The Young's modulus, minimum optical phonon frequency, maximum zone-centre phonon frequency without LO shift and mean nearest-neighbour distance in this table come from PET-OMat-S calculations in UPET 0.3.1 and cover 16 crystals of space group Amm2.

```
crystal      Young's modulus (GPa)  min. optical phonon at Γ (cm⁻¹)  max. phonon at Γ, no LO shift (cm⁻¹)  mean nearest-neighbour distance (Å)
Li3Mg3Ag2                     33.3                             62.3                                361.67                               2.8956
La2AuPt                       50.7                             57.4                                124.45                               3.0779
Ca2AuGe                       60.8                             76.9                                200.33                               3.0073
NiAgPdSn                      64.4                             20.0                                205.36                               2.6817
GdScSi2                      136.1                            145.9                                351.40                               2.6738
AlB3As4                      177.3                             87.0                                657.69                               2.1436
Zr2VPd3Si3                   183.1                             86.4                                369.33                               2.5348
Ni3Pd2RuSi3                  190.3                             95.4                                392.17                               2.3454
Hf3WO8                       256.2                             90.4                                652.12                               2.1035
Hf3TiN2                      271.2                             56.1                                547.14                               2.1749
TaRe2WP4                     285.1                             77.5                                436.77                               2.4564
TiTaCo12W2                   320.4                            105.5                                273.71                               2.5192
TaCo4Ir2W                    365.2                             90.8                                266.13                               2.5793
CrCoB2                       398.7                            238.4                                759.48                               1.9761
TaMnB2                       427.1                            202.1                                765.47                               2.0515
TaNb5N6                      526.0                            157.5                                650.25                               2.2364
```

Where the mean nearest-neighbour distance is larger, the maximum zone-centre phonon frequency without LO shift is usually lower. Li3Mg3Ag2 does not fit the trend. Compared with TaCo4Ir2W, its mean nearest-neighbour distance is larger (2.8956 Å against 2.5793 Å), while its maximum zone-centre phonon frequency without LO shift is higher (361.67 cm⁻¹ against 266.13 cm⁻¹).